We computed the minimum direct gaps of 8 crystals that contain aluminium with PBEsol in FLEUR. The values are listed below. The geometries entering these calculations come from a prior relaxation with r2SCAN. The mean atomic mass in the table is not a result of the calculations. It follows directly from the chemical formula.

```
crystal,structure,minimum direct gap (eV),mean atomic mass (u)
Sr2TaAlO6,Fm-3m,3.645,47.92
Al4C3,R-3m,1.954,20.57
AlBiO3,cubic perovskite,1.910,56.79
Al2GaInN4,P-6m2,1.717,36.82
Al2BP3,I-4m2,0.981,26.28
ZnAl2SnN4,Pm,0.810,36.76
Al2InSb3,Imm2,0.708,89.01
Al3AsPN,Imm2,0.416,33.47
```

Among the crystals in the table, Sr2TaAlO6 has the largest minimum direct gap (3.645 eV) and Al3AsPN has the smallest minimum direct gap (0.416 eV). No clear trend links the minimum direct gap to the mean atomic mass in this table.